For 6 point defects in crystals that contain calcium, the maximum atomic spin moment and maximum gap near the Fermi level given below were obtained from LAK calculations carried out in VASP. The crystal structures used here had previously been relaxed with PBE.

| crystal | crystal structure | defect | max. spin moment of an atom (μB) | max. gap near the Fermi level (eV) |
|---|---|---|---|---|
| CaGa4O7 | C2/c | Ga vacancy (site 1 of 2), cell of 23 atoms | 0.738 | 1.50 |
| Ca2WMoO8 | C2 | 12.5% N | 0.552 | 1.81 |
| CaMgF4 | Cmmm | Sb-doped, cell of 24 atoms | 0.360 | 2.41 |
| Ca4ZnO5 | I4/m | 8.33% Ga | 0.342 | 1.76 |
| CaSe | rock salt | P-doped, cell of 32 atoms | 0.264 | 2.46 |
| Ca2SiCO6 | R32 | 25% Na | 0.192 | 4.22 |

A larger maximum gap near the Fermi level is, for most entries, accompanied by a smaller maximum atomic spin moment. One exception concerns Ca2WMoO8 with 12.5% N and Ca4ZnO5 with 8.33% Ga. The maximum gap near the Fermi level is larger for Ca2WMoO8 with 12.5% N (1.81 eV) than for Ca4ZnO5 with 8.33% Ga (1.76 eV), whereas the maximum atomic spin moment is larger for Ca2WMoO8 with 12.5% N (0.552 μB) than for Ca4ZnO5 with 8.33% Ga (0.342 μB). With 4.22 eV, Ca2SiCO6 with 25% Na has the largest maximum gap near the Fermi level of all entries, whereas the maximum gap near the Fermi level of the Ga vacancy in CaGa4O7, 1.50 eV, is the smallest.